## Density, mean nearest-neighbour distance and formation energy for crystals of space group Cmmm

For 9 crystals of space group Cmmm, the density, mean nearest-neighbour distance and formation energy were calculated in Quantum ESPRESSO 7.5 at the PBE level and are listed in the table. Only the mean atomic mass is not a calculated value. It is derived from the formula.

| crystal | density (g/cm³) | mean atomic mass (u) | mean nearest-neighbour distance (Å) | formation energy (eV/atom) |
|---|---|---|---|---|
| Ag3Pd | 10.45 | 107.5 | 2.88 | -0.05 |
| MgAg3 | 7.96 | 87.0 | 2.90 | -0.13 |
| Fe14CoNi | 8.05 | 56.2 | 2.46 | -0.02 |
| Mn2Fe2N | 7.30 | 47.1 | 1.90 | -0.06 |
| FeSnF4 | 4.36 | 41.8 | 2.12 | -2.03 |
| Ca3PbF8 | 4.44 | 40.0 | 2.40 | -3.53 |
| Sc3GaN4 | 4.87 | 32.6 | 2.20 | -1.41 |
| Al2TeO6 | 5.06 | 30.8 | 1.89 | -1.99 |
| ZrTi3O8 | 4.46 | 30.2 | 1.98 | -3.10 |

Of all entries, MgAg3 reaches the largest mean nearest-neighbour distance with 2.90 Å, while Al2TeO6 stays at 1.89 Å, the smallest value listed. The mean nearest-neighbour distance and the mean atomic mass tend to rise together: where the mean nearest-neighbour distance is larger, the mean atomic mass is usually higher. An exception appears with Sc3GaN4, whose mean nearest-neighbour distance of 2.20 Å exceeds that of Mn2Fe2N (1.90 Å). Its mean atomic mass, 32.6 u, is nevertheless lower than that of Mn2Fe2N, 47.1 u.